The table below lists the mean nearest-neighbour distance and band gap of 8 crystals of two elements, all calculated with PBEsol+D3(BJ) in Quantum ESPRESSO.

| crystal | mean nearest-neighbour distance (Å) | band gap (eV) |
|---|---|---|
| Sb2Se3 (R-3m) | 2.8063 | 0.000 |
| Sb2Te3 (R-3m) | 3.0011 | 0.000 |
| CuBr (zinc blende) | 2.3887 | 0.483 |
| AgH (wurtzite) | 1.8851 | 0.756 |
| CaC2 (I4/mmm) | 1.6807 | 0.882 |
| CuI (zinc blende) | 2.5357 | 1.286 |
| HgO (P3_221) | 2.0363 | 1.297 |
| P3N5 (Imm2) | 1.6644 | 2.601 |

Looking down the columns, crystals with a larger band gap usually show a smaller mean nearest-neighbour distance. For CuI and AgH, the band gap is 1.286 eV and 0.756 eV, and the mean nearest-neighbour distance is 2.5357 Å and 1.8851 Å. Here the crystal with the larger band gap has the larger mean nearest-neighbour distance, against the tendency. Another exception: HgO has a larger band gap than CaC2 (1.297 eV against 0.882 eV), but its mean nearest-neighbour distance is larger, 2.0363 Å compared with 1.6807 Å. If you sort by mean nearest-neighbour distance, Sb2Te3 comes out on top with 3.0011 Å and P3N5 at the bottom with 1.6644 Å.